# Values of band gaps across crystals of space group P-3m1 that contain sulfur

The table lists the band gaps of 11 crystals of space group P-3m1 that contain sulfur, calculated with optB88-vdW in VASP. Before the calculations, each crystal structure was relaxed with PBE+D3(BJ). Mean atomic masses follow from the composition and are not outputs of the calculations.

| crystal | mean atomic mass (u) | band gap (eV) |
|---|---|---|
| Hf5Se4S6 | 93 | 0.51 |
| ZrPtSe2S2 | 85 | 0.00 |
| TiPb2Se2S4 | 83 | 0.00 |
| MoSeS | 69 | 0.57 |
| TiSn2Se2S4 | 63 | 0.20 |
| Ga2SeS | 63 | 1.07 |
| GaInS2 | 62 | 0.92 |
| HfNb3S8 | 59 | 0.00 |
| HfTiS4 | 59 | 0.15 |
| Zr2TiSe2S4 | 57 | 0.00 |
| Sc2SeS2 | 47 | 1.10 |

A mean band gap of 0.09 eV is found for the 4 crystals that contain titanium, against 0.60 eV for all others. The mean atomic mass varies without a discernible dependence on the band gap.